Listed here are 11 crystals of space group P3m1 with their elastic constant C33 and elastic constant C13. These are calculated values, obtained with PBE+D3(BJ) in the unnamed plane-wave code, not measurements.

```
crystal      C33 (GPa)  C13 (GPa)
Nb2Te3Se            74       13.5
Mo2Te3Se            68       15.3
NaInBr4             40       22.1
Ga4Se3S             38        9.8
In4Se3S             37       12.6
Al4Se3S             37        9.5
Zr4Te3Se3S2         37       19.9
HfSnSe2S2           36       10.2
Al8Se5S3            36        9.9
In2TeS              34       14.5
Sn2SeS3             30       14.4
```

In this table the elastic constant C13 and the elastic constant C33 show no clear relation to each other. A simple case is the series Al4Se3S 9.5 GPa, Ga4Se3S 9.8 GPa, In4Se3S 12.6 GPa: one element steps down its group, and with every step the elastic constant C13 rises.